## Comparison of elastic constant C12 and effective hole mass across crystals of space group I-4m2

The following values of elastic constant C12 and effective hole mass were computed for 7 crystals of space group I-4m2. All calculations were performed with PBEsol in VASP.

\begin{tabular}{lrr}
\hline
crystal & C12 (GPa) & hole mass (mₑ) \\
\hline
Mg5TeSe4 & 27 & 0.709 \\
KLiMgTe2 & 7 & 0.656 \\
Be2Cd3TeS4 & 35 & 0.408 \\
AlB2PN2 & 34 & 0.369 \\
Mg2ZnTe3 & 22 & 0.326 \\
Al2Ga2B3As7 & 29 & 0.188 \\
Al5Sb3As2 & 26 & 0.185 \\
\hline
\end{tabular}

For the crystals listed here, the effective hole mass cannot be predicted from the elastic constant C12 in any clear way.